Tellurium-doped crystals that contain bromine compared by substitution energy and maximum gap near the Fermi level

The table lists substitution energy and maximum gap near the Fermi level for 9 tellurium-doped crystals that contain bromine. All values were calculated with PBE in VASP.

\begin{tabular}{lrrrr}
\hline
crystal & crystal structure & defect & substitution energy (eV) & max. gap near the Fermi level (eV) \\
\hline
LiBr & I4/mmm & Te-doped, +2\% biaxial strain in the (001) plane, cell of 32 atoms & 3.22 & 3.6 \\
Li4Br3Cl & Pm-3m & Te-doped, cell of 32 atoms & 3.15 & 3.4 \\
Li3BrCl2 & P3m1 & Te-doped, cell of 48 atoms & 3.23 & 3.1 \\
NaBr & rock salt & Te-doped, cell of 32 atoms & 3.29 & 2.9 \\
CsK3Br4 & Im-3m & Te-doped, cell of 32 atoms & 2.97 & 2.7 \\
Cs2ZnBr4 & Pnma & Te-doped, cell of 28 atoms & 2.50 & 2.0 \\
Na3BrO & Pm-3m & Te-doped, cell of 40 atoms & 2.35 & 1.9 \\
AuBr & Fddd & Te-doped, +2\% biaxial strain in the (110) plane, cell of 32 atoms & 0.88 & 1.4 \\
InBr & Cmcm & Te-doped, cell of 24 atoms & 1.66 & 0.8 \\
\hline
\end{tabular}

As a rule, a larger maximum gap near the Fermi level goes with a higher substitution energy. Some crystals may not follow it. One exception is Te-doped LiBr compared with Te-doped NaBr. The maximum gap near the Fermi level of Te-doped LiBr is larger (3.6 eV against 2.9 eV). Its substitution energy, 3.22 eV, is still lower than the 3.29 eV of Te-doped NaBr. Split the table in two. The 3 crystals that contain lithium average 3.4 eV in maximum gap near the Fermi level, the others 1.9 eV. Te-doped LiBr has the largest maximum gap near the Fermi level in the table, at 3.6 eV. Te-doped InBr has the smallest maximum gap near the Fermi level, at 0.8 eV.